### Computed work function, mean nearest-neighbour distance and density of states near the Fermi level for films that contain aluminium

I computed the work function, mean nearest-neighbour distance and density of states near the Fermi level of 10 films that contain aluminium at the PBE level with Quantum ESPRESSO, and the table below summarizes the values.

| crystal | crystal structure | film | work function (eV) | mean nearest-neighbour distance (Å) | DOS within 0.2 eV of the Fermi level (states/eV per atom) |
|---|---|---|---|---|---|
| AlNi(110) | CsCl type | 8.2 Å | 4.769 | 2.4573 | 0.5 |
| AlPd2(010) | Pnma | 6.2 Å | 4.658 | 2.5369 | 0.5 |
| TiAlRu2(110) | – | 9 Å, Al at the surface | 4.586 | 2.5735 | 0.6 |
| Al3Cu2(10-10) | P-3m1 | 10.8 Å | 4.553 | 2.4751 | 0.4 |
| Mn3Zn2Al(110) | P4/mmm | 3.9 Å | 4.262 | 2.6176 | 0.9 |
| Al3Cu(11-20) | R-3m | 5.7 Å | 4.209 | 2.5782 | 0.4 |
| Zr3Al(111) | Cu3Au type | 7.6 Å | 4.007 | 3.0226 | 1.8 |
| Ti2Al3Si(010) | – | 12 Å, Si at the surface | 3.913 | 2.7342 | 0.6 |
| TiAl2Cu(100) | Imm2 | 5.5 Å | 3.623 | 2.5790 | 1.1 |
| YAlPd(10-10) | P-62m | 6.2 Å | 2.943 | 2.7115 | 0.7 |

In general, the density of states near the Fermi level is higher where the mean nearest-neighbour distance is larger, though not in every case. This does not hold for Ti2Al3Si(010) and TiAl2Cu(100). Although the mean nearest-neighbour distance of Ti2Al3Si(010) is larger (2.7342 Å compared with 2.5790 Å), its density of states near the Fermi level of 0.6 states/eV per atom is lower than the 1.1 states/eV per atom of TiAl2Cu(100).